We calculated the maximum atomic spin moments of 10 crystals of space group Cmcm with r2SCAN, using VASP 6.6.1. The results are collected in the table. All calculations started from structures that had been relaxed with PBE+U. The column for mean atomic mass came from the formula alone, not from the calculations. Calculations of this kind do not show whether all of these crystals can be made, and some of them exist only on paper.

\begin{tabular}{lrr}
\hline
crystal & mean atomic mass (u) & max. spin moment of an atom (μB) \\
\hline
Li4VO4 & 15.9 & 0.9 \\
CrI2O7 & 41.8 & 2.2 \\
CsBaVF7 & 45.4 & 1.0 \\
NiSn2O5 & 47.0 & 1.7 \\
NaVHgO4 & 48.4 & 0.0 \\
RbVAgO3 & 48.7 & 1.0 \\
VFeOs2O8 & 51.3 & 3.9 \\
VCoHgO4 & 53.5 & 2.7 \\
MnCuHgO4 & 54.7 & 3.0 \\
MnHgF3 & 62.5 & 4.2 \\
\hline
\end{tabular}

The maximum atomic spin moment ranged from 0.0 μB for NaVHgO4 to 4.2 μB for MnHgF3. Crystals with a higher mean atomic mass mostly had a larger maximum atomic spin moment as well, though not in every case.

The trend did not hold for NaVHgO4 and CrI2O7: NaVHgO4 had the higher mean atomic mass (48.4 u, against 41.8 u for CrI2O7), but its maximum atomic spin moment, 0.0 μB, was smaller than that of CrI2O7, 2.2 μB. For the 6 crystals that contain vanadium, the mean maximum atomic spin moment came to 1.6 μB, compared with 2.8 μB for the others.